### Fermi velocity, net spin moment per atom and degree of spin polarisation near the Fermi level of crystals of space group P2/m

The table lists the Fermi velocity, net spin moment per atom and degree of spin polarisation near the Fermi level of 7 crystals of space group P2/m, all calculated with SCAN in VASP 6.6.1. Structural relaxation preceded these calculations and was done with PBEsol.

| crystal | mean Fermi velocity (×10⁵ m/s) | net moment per atom (μB) | degree of spin polarisation (%) |
|---|---|---|---|
| Co2CuAg | 4.998 | 0.90 | 49.6 |
| FeNiPt2 | 4.713 | 1.15 | 46.7 |
| Fe2NiRu | 2.961 | 1.62 | 23.6 |
| Fe2NiIr | 3.202 | 1.64 | 40.8 |
| Fe2NiPt | 3.566 | 1.73 | 59.5 |
| FeCo2Ni | 3.662 | 1.74 | 61.2 |
| MnFe2Ni | 2.505 | 2.23 | 32.4 |

Co2CuAg shows the highest Fermi velocity in the table (4.998 ×10⁵ m/s), MnFe2Ni the lowest (2.505 ×10⁵ m/s). On the whole, the degree of spin polarisation near the Fermi level is higher where the Fermi velocity is higher. A departure from this is found for Co2CuAg and FeCo2Ni. Although the Fermi velocity of Co2CuAg is higher (4.998 ×10⁵ m/s versus 3.662 ×10⁵ m/s), its degree of spin polarisation near the Fermi level is lower (49.6 % versus 61.2 %).